## Calculated effective hole mass and minimum direct gap of crystals of space group C2 that contain carbon

This table covers 6 crystals of space group C2 that contain carbon. Its columns give the effective hole mass and minimum direct gap, computed with PBE using CP2K 2026.2.

| crystal | hole mass (mₑ) | minimum direct gap (eV) |
|---|---|---|
| Si11C | 0.25 | 0.45 |
| Si3Pb2C5 | 0.60 | 1.99 |
| SnC3O8 | 3.09 | 2.42 |
| SiSn2CO8 | 5.71 | 2.45 |
| TiC2O6 | 2.55 | 3.28 |
| Ge2CO6 | 3.92 | 3.47 |

Put the minimum direct gap next to the effective hole mass. Where the minimum direct gap is larger, the effective hole mass is mostly larger as well. Not every pair follows this. For TiC2O6, the minimum direct gap is 3.28 eV, above the 2.42 eV of SnC3O8. But the effective hole mass of TiC2O6 is 2.55 mₑ, which is smaller than the 3.09 mₑ of SnC3O8. Look at the 3 crystals that contain silicon. On average their minimum direct gap is 1.63 eV. For the rest it is 3.06 eV. Ge2CO6 has the largest minimum direct gap here, 3.47 eV. Si11C has the smallest, 0.45 eV.